Table of mean nearest-neighbour distance and maximum atomic spin moment for crystals of two elements

Each row gives mean nearest-neighbour distance and maximum atomic spin moment for one of 10 crystals of two elements. The numbers were calculated with rSCAN, using VASP.

```
crystal             mean nearest-neighbour distance (Å)  max. spin moment of an atom (μB)
AlCo (CsCl type)                                 2.4408                              0.15
MnNi (CsCl type)                                 2.5248                              3.83
FeW (CsCl type)                                  2.5963                              2.21
Fe3Sn (Fm-3m)                                    2.6083                              2.80
VRh (CsCl type)                                  2.6257                              1.58
Fe3Pt (Cu3Au type)                               2.6434                              3.04
FeSn (P6/mmm)                                    2.6699                              2.54
VPt (CsCl type)                                  2.6970                              2.08
FeSb (P6/mmm)                                    2.7100                              2.71
FeAg (P4/mmm)                                    2.7170                              3.10
```

The maximum atomic spin moment ranges from 0.15 μB for AlCo to 3.83 μB for MnNi. We see no clear pattern between maximum atomic spin moment and mean nearest-neighbour distance in this set.